The following table gathers 12 sheets that contain selenium. For each of them, the energy above the bulk and work function were obtained by calculation with r2SCAN+D3(BJ) in VASP 6.6.1.

\begin{tabular}{lrrr}
\hline
crystal & form & energy above the bulk (J/m²) & work function (eV) \\
\hline
Hf3TaSe6S2 & 2 layers & 0.4 & 5.032 \\
VSe2 & 3 layers & 0.5 & 5.175 \\
Nb2PdSe2S4 & single layer & 0.4 & 5.435 \\
TaMo3Se8 & single layer & 0.5 & 5.462 \\
InSbSe3 & single layer & 0.3 & 5.533 \\
NbSnSeS3 & single layer & 0.3 & 5.580 \\
TaMo4Se10 & 2 layers & 0.5 & 5.609 \\
NbSe2 & 3 layers & 0.5 & 5.760 \\
HfWSe4 & 2 layers & 0.4 & 5.787 \\
VSnSe4 & 2 layers & 0.4 & 5.872 \\
CuSe & single layer & 0.6 & 5.891 \\
VSn2Se6 & single layer & 0.3 & 5.983 \\
\hline
\end{tabular}

The work function spans a range from 5.032 eV for Hf3TaSe6S2 up to 5.983 eV for VSn2Se6. In this set of crystals, knowing the work function tells us little about the energy above the bulk. The two show no clear connection. The 3 crystals that contain sulfur have a mean work function of 5.349 eV, the others one of 5.675 eV. For NbSnSeS3 the work function is 5.580 eV, for TaMo4Se10 it is 5.609 eV, hardly different. The energy above the bulk of the two, 0.3 J/m² and 0.5 J/m², differs clearly.